**Data for crystals of space group P-6m2 that contain nitrogen: calculated lattice parameter a, minimum optical phonon frequency and density**

The following data cover 7 crystals of space group P-6m2 that contain nitrogen. For each, the table gives the lattice parameter a, minimum optical phonon frequency and density, calculated with MACE-MPA-0+D3(BJ) in MACE.

| crystal | a (Å) | min. optical phonon at Γ (cm⁻¹) | density (g/cm³) |
|---|---|---|---|
| AlGaB2N4 | 2.877 | −268.17 | 3.3 |
| B2PN | 2.865 | −223.58 | 2.4 |
| B6PN5 | 2.651 | −573.94 | 2.4 |
| Al2PN | 3.637 | −300.71 | 2.6 |
| Y5GaN6 | 3.945 | 87.54 | 5.1 |
| B4AsN3 | 2.818 | −635.62 | 2.8 |
| Sc5GaN6 | 3.662 | 118.53 | 4.1 |

- The minimum optical phonon frequency and the lattice parameter a tend to go together here. Where the minimum optical phonon frequency is higher, the lattice parameter a is mostly larger as well.
- One exception is B2PN. Its minimum optical phonon frequency is higher than that of Al2PN (−223.58 cm⁻¹ against −300.71 cm⁻¹), yet its lattice parameter a is smaller (2.865 Å against 3.637 Å).
- Among these crystals the minimum optical phonon frequency is highest for Sc5GaN6 and lowest for B4AsN3, with values of 118.53 cm⁻¹ and −635.62 cm⁻¹.

Where the table below lists a negative phonon frequency, read it as an imaginary frequency. The structure in that row is therefore not stable in this form.